# Table of calculated net spin moment per atom, degree of spin polarisation near the Fermi level and density of states near the Fermi level for crystals that contain chromium

For 15 crystals that contain chromium, the net spin moment per atom, degree of spin polarisation near the Fermi level and density of states near the Fermi level were calculated with LDA using SIESTA. The results are collected in the following table. All calculations were performed on structures that had been relaxed beforehand with PBEsol. Mean atomic masses are included for reference. They follow from the formula and are not outputs of the calculations.

| crystal | structure | net moment per atom (μB) | degree of spin polarisation (%) | DOS within 0.2 eV of the Fermi level (states/eV per atom) | mean atomic mass (u) |
|---|---|---|---|---|---|
| MnCrO4 | Cmmm | 0.14 | 53 | 0.4 | 28.49 |
| CaCrMoO6 | P312 | 0.22 | 100 | 0.6 | 31.56 |
| Ti2CrN3 | P-3m1 | 0.32 | 18 | 0.5 | 31.63 |
| TiCrN2 | P4/mmm | 0.57 | 21 | 0.5 | 31.97 |
| Cr4C3N | Pm-3m | 0.55 | 41 | 1.0 | 32.25 |
| CaCr2AsP | I4mm | 0.49 | 25 | 0.9 | 49.99 |
| ZnCrFeCo | F-43m | 1.62 | 33 | 1.5 | 58.04 |
| CrGaCo2 | Heusler | 0.75 | 94 | 1.1 | 59.90 |
| CrGe2Se3 | Immm | 0.67 | 100 | 0.3 | 72.36 |
| CrCoTeSe | P3m1 | 1.09 | 14 | 1.0 | 79.38 |
| Hf3CrN4 | Pm-3m | 0.37 | 4 | 0.3 | 80.44 |
| Cr3NiSb4 | P-3m1 | 1.02 | 9 | 0.8 | 87.72 |
| CrFeTe2 | P-3m1 | 1.01 | 58 | 0.5 | 90.76 |
| VCr2Te4 | C2/m | 1.07 | 31 | 0.6 | 95.05 |
| CrSb2 | Pnnm | 0.67 | 90 | 0.6 | 98.51 |

The net spin moment per atom and the degree of spin polarisation near the Fermi level do not appear to be related in any systematic way here. Among the crystals in the table, 4 contain nitrogen. Their mean degree of spin polarisation near the Fermi level is 21 %, while that of the rest is 55 %. Cr3NiSb4 and CrFeTe2 differ little in net spin moment per atom, with 1.02 μB and 1.01 μB respectively, but considerably in degree of spin polarisation near the Fermi level, with 9 % and 58 %.